### Mean nearest-neighbour distance and effective electron mass: values for crystals of space group I-4m2

This table collects calculated mean nearest-neighbour distance and effective electron mass for 10 crystals of space group I-4m2. All values come from PBEsol calculations carried out in Quantum ESPRESSO.

| crystal | mean nearest-neighbour distance (Å) | electron mass (mₑ) |
|---|---|---|
| Cd5TeSe4 | 2.6598 | 0.04 |
| AlIn2N3 | 2.0346 | 0.08 |
| Al2GaAs3 | 2.4563 | 0.09 |
| Mg3Hg2S5 | 2.4763 | 0.18 |
| YScIn2N4 | 2.2585 | 0.20 |
| SnSiO4 | 1.8324 | 0.31 |
| Al2BAsP2 | 2.2292 | 0.31 |
| Al2BP3 | 2.2000 | 0.33 |
| LaTaGe2O8 | 1.8415 | 0.43 |
| Hf2SiPbO8 | 1.8774 | 0.58 |

No crystal in the table exceeds the effective electron mass of Hf2SiPbO8, which is 0.58 mₑ, and none falls below that of Cd5TeSe4, which is 0.04 mₑ. On the whole, the effective electron mass is smaller where the mean nearest-neighbour distance is larger. The tendency does not hold for YScIn2N4 and AlIn2N3. With a mean nearest-neighbour distance of 2.2585 Å, YScIn2N4 exceeds AlIn2N3 (2.0346 Å), while its effective electron mass of 0.20 mₑ is larger than the 0.08 mₑ of AlIn2N3. Hf2SiPbO8 and SnSiO4 also depart from the tendency: Hf2SiPbO8 has the larger mean nearest-neighbour distance (1.8774 Å against 1.8324 Å), yet its effective electron mass of 0.58 mₑ is larger than the 0.31 mₑ of SnSiO4. A mean effective electron mass of 0.44 mₑ is found for the 3 crystals that contain oxygen, and one of 0.18 mₑ for the remainder.